# Elastic constant C33 and elastic constant C11 of crystals of two elements

This table gives calculated elastic constant C33 and elastic constant C11 of 19 crystals of two elements. The calculations were done with PBE in the unnamed code. Unlike the other values, the mean atomic mass comes directly from the formula.

| crystal | C33 (GPa) | C11 (GPa) | mean atomic mass (u) |
|---|---|---|---|
| HgTe (P3_221) | 30.00 | 18 | 164 |
| GePb2 (I-4m2) | 38.90 | 43 | 162 |
| InPb (R-3m) | 55.33 | 51 | 161 |
| Hf3Ru2 (P6_3/m) | 228.24 | 184 | 148 |
| ZrTe (WC type) | 186.40 | 130 | 109 |
| SiSn7 (P3m1) | 79.62 | 69 | 107 |
| NbGe2 (P6_222) | 368.99 | 270 | 79 |
| Ag2F (CdI2 type) | 183.18 | 93 | 78 |
| CaAg (CsCl type) | 62.95 | 60 | 74 |
| NbP (WC type) | 386.63 | 262 | 62 |
| NbC (WC type) | 681.38 | 453 | 52 |
| Na2Se (P6_3/mmc) | 26.90 | 43 | 42 |
| Ge3N4 (P6_3/m) | 385.40 | 281 | 39 |
| VSi2 (P6_222) | 438.04 | 366 | 36 |
| MnO (R-3m) | 193.41 | 240 | 35 |
| Si9Ge (I-4m2) | 148.06 | 175 | 33 |
| Si9C (I-4m2) | 171.83 | 187 | 26 |
| Na2S (P6_3/mmc) | 29.28 | 49 | 26 |
| CO2 (P4_12_12) | 213.55 | 328 | 15 |

No crystal in the table exceeds the elastic constant C33 of NbC, 681.38 GPa, and none falls below that of Na2Se, 26.90 GPa. A higher elastic constant C11 tends to come with a higher elastic constant C33. CO2 and NbP go against this. CO2 has the higher elastic constant C11 (328 GPa against 262 GPa), yet its elastic constant C33, 213.55 GPa, is lower than that of NbP, 386.63 GPa. MnO and Hf3Ru2 also run against the trend. The elastic constant C11 of MnO is higher (240 GPa against 184 GPa), but the elastic constant C33 of MnO, 193.41 GPa, is lower than the 228.24 GPa found for Hf3Ru2. Splitting the table by whether the crystals contain niobium gives a mean elastic constant C33 of 479.00 GPa for those 3 and 154.44 GPa for the others.